The Young's modulus and Poisson's ratio given here for 12 crystals of three elements were calculated, with PBEsol as the method and VASP as the code. The mean atomic mass is listed for reference and follows from the formula, not from any calculation.

| crystal | structure | mean atomic mass (u) | Young's modulus (GPa) | Poisson's ratio |
|---|---|---|---|---|
| ZnCdSe2 | Pmc2_1 | 84 | 54.4 | 0.34 |
| Zn3CuO4 | Pm-3m | 40 | 172.8 | 0.35 |
| Al2CoNi | P4/mmm | 43 | 186.3 | 0.33 |
| Mg3AsP | Cmme | 36 | 89.1 | 0.23 |
| CsCaF3 | cubic perovskite | 46 | 74.6 | 0.27 |
| TiPdSi2 | Pmmm | 53 | 69.3 | 0.43 |
| Y3Zn2Cu | P4/mmm | 77 | 88.3 | 0.29 |
| LiFeN | P6_3mc | 26 | 122.0 | 0.31 |
| Cu7AgO4 | R-3m | 51 | 13.7 | 0.48 |
| Ca3SiS | Imma | 36 | 45.5 | 0.32 |
| RbMnF3 | cubic perovskite | 39 | 81.7 | 0.31 |
| CaZnO2 | P-6m2 | 34 | 96.9 | 0.36 |

Sorting by the Poisson's ratio does not put the Young's modulus in any recognisable order here.